Data on formation energies for crystals of three elements

Calculations with PBE+D3(BJ) in VASP 6.6.1 supplied the formation energies shown here for 10 crystals of three elements. Values of mean atomic mass follow from the formula alone.

| crystal | structure | formation energy (eV/atom) | mean atomic mass (u) |
|---|---|---|---|
| MgSnO2 | P4mm | −1.8089 | 44 |
| Zr2SeS3 | R3m | −1.4056 | 60 |
| NbW3S8 | Cmcm | −1.0021 | 75 |
| Nb4Se7S | Pm | −0.8873 | 80 |
| Ni2TeSe | R3m | −0.2303 | 81 |
| Pt3SeS5 | R3 | −0.4449 | 92 |
| Mo4Te7S | Pm | −0.2891 | 109 |
| CdHg3Br8 | Pmm2 | −0.7163 | 113 |
| InBiTe3 | C2/m | −0.2229 | 141 |
| HfPtTe4 | P2/m | −0.4702 | 147 |

In general, a higher formation energy goes with a higher mean atomic mass in this table. Consider Ni2TeSe and CdHg3Br8. Although the formation energy of Ni2TeSe is higher (−0.2303 eV/atom against −0.7163 eV/atom), its mean atomic mass is lower: 81 u against 113 u. Of the entries, 4 contain tellurium. Their mean formation energy is −0.3031 eV/atom, against −1.0442 eV/atom for the remainder. Among all entries, InBiTe3 shows the highest formation energy (−0.2229 eV/atom) and MgSnO2 the lowest (−1.8089 eV/atom).